Here we turn to 7 cobalt-doped crystals. Their maximum atomic spin moment, change in volume per atom, gap between filled and empty levels and substitution energy, as calculated with PBEsol in the unnamed plane-wave code, are listed in the table that follows.

```
crystal  crystal structure                      defect  max. spin moment of an atom (μB)  change in volume (%)  gap between filled and empty levels (eV)  substitution energy (eV)
GeO2              P4_12_12  Co-doped, cell of 24 atoms                              2.98                  2.48                                      0.69                     3.957
GaInO3            P6_3/mmc  Co-doped, cell of 40 atoms                              2.81                  0.05                                      0.00                     3.477
ZnAl2O4             spinel  Co-doped, cell of 28 atoms                              2.41                 -0.03                                      1.04                     2.123
CuInS2               P-4m2  Co-doped, cell of 32 atoms                              1.59                 -0.14                                      0.00                     0.976
GaN            zinc blende  Co-doped, cell of 32 atoms                              2.55                 -0.21                                      0.00                     3.194
ZnS                    R3m  Co-doped, cell of 30 atoms                              2.16                 -0.71                                      0.85                     1.670
BiFeO3                 R3c  Co-doped, cell of 30 atoms                              3.38                 -0.89                                      0.00                     1.179
```

On the whole, crystals with a higher substitution energy also tend to have a larger change in volume per atom, although the trend is not without exceptions. The tendency does not hold for Co-doped ZnS and Co-doped CuInS2. With a higher substitution energy (1.670 eV against 0.976 eV), Co-doped ZnS still has a smaller change in volume per atom (-0.71 % against -0.14 %). The change in volume per atom is largest for Co-doped GeO2, where it reaches 2.48 %, and smallest for Co-doped BiFeO3, where it comes to -0.89 %.